### Results for point defects in crystals that contain gallium, change in volume per atom and distance to the site's neighbours

Here are calculated values for 15 point defects in crystals that contain gallium, covering change in volume per atom and distance to the site's neighbours, obtained with rVV10 using the unnamed code.

```
crystal      crystal structure                      defect  change in volume (%)  mean distance to neighbours (Å)
GaInSeS                  P-6m2   P-doped, cell of 32 atoms                  −1.1                           2.3692
Ga3InSe4                  P3m1  Si-doped, cell of 32 atoms                  −0.9                           2.4221
Ga3Se2S                   P3m1  As-doped, cell of 36 atoms                  −0.4                           2.4334
AlGa5In2Se8               P3m1  Si-doped, cell of 64 atoms                  −0.1                           2.4352
Ga3InTeS3                 P3m1  Zn-doped, cell of 32 atoms                  −1.1                           2.4376
Ga8Se5S3                  P3m1  As-doped, cell of 48 atoms                   0.2                           2.4594
AlGa7Se5S3                P3m1  Ge-doped, cell of 48 atoms                   0.5                           2.5342
Ga4Te3S                     Cm  Fe-doped, cell of 32 atoms                  −0.7                           2.5512
Al2GaTe3                  C2/m  Si-doped, cell of 36 atoms                  −0.5                           2.6038
Al3Ga5Se4S4               P3m1  Sb-doped, cell of 48 atoms                   1.7                           2.6187
GaIn3Se3S                 P3m1  Ge-doped, cell of 32 atoms                   0.6                           2.6674
GaSe                  P6_3/mmc  Bi-doped, cell of 32 atoms                   1.8                           2.7462
GaTlSeS                  P-6m2                    5.56% Pb                   1.2                           3.0338
Ga2GeSb2Te7               P3m1  Sn-doped, cell of 48 atoms                   0.9                           3.0869
Ga2SnI6                     R3  Bi-doped, cell of 36 atoms                   0.1                           3.2150
```

Averaged over the 5 entries that contain indium, the change in volume per atom is −0.5 %, while the remaining crystals average 0.5 %. Crystals with a larger change in volume per atom tend to have a larger distance to the site's neighbours as well, though the trend is not strict. The trend breaks for Sb-doped Al3Ga5Se4S4 relative to Bi-doped Ga2SnI6, where a larger change in volume per atom (1.7 % rather than 0.1 %) comes with a distance to the site's neighbours that is smaller, namely 2.6187 Å rather than 3.2150 Å.